### Calculated effective electron mass and density for crystals of space group R-3m

The table below lists the effective electron mass and density of 12 crystals of space group R-3m, calculated with PBEsol in VASP.

| crystal | electron mass (mₑ) | density (g/cm³) |
|---|---|---|
| NaBiSe2 | 0.16 | 6.133 |
| MgPbSe2 | 0.24 | 6.642 |
| YGa4N5 | 0.25 | 6.997 |
| CaGeS2 | 0.28 | 3.480 |
| Zr5SiN8 | 0.33 | 5.632 |
| Mg2Al3InO8 | 0.34 | 4.272 |
| AlBN2 | 0.44 | 4.029 |
| Sr2SO | 0.44 | 4.330 |
| Rb2PbSeSO6 | 0.47 | 4.856 |
| Na6AlGaF12 | 0.58 | 2.978 |
| NaIF2 | 0.70 | 3.511 |
| Cs4HfGeCl12 | 1.07 | 3.704 |

A larger effective electron mass mostly goes with a lower density in this table. Compare Rb2PbSeSO6 and CaGeS2: the effective electron mass is 0.47 mₑ for Rb2PbSeSO6 and 0.28 mₑ for CaGeS2, so Rb2PbSeSO6 has the larger effective electron mass. Its density, however, is higher: 4.856 g/cm³ against 3.480 g/cm³. Split the table into the 3 crystals that contain selenium and the rest. The mean density is 5.877 g/cm³ for the first group and 4.326 g/cm³ for the second.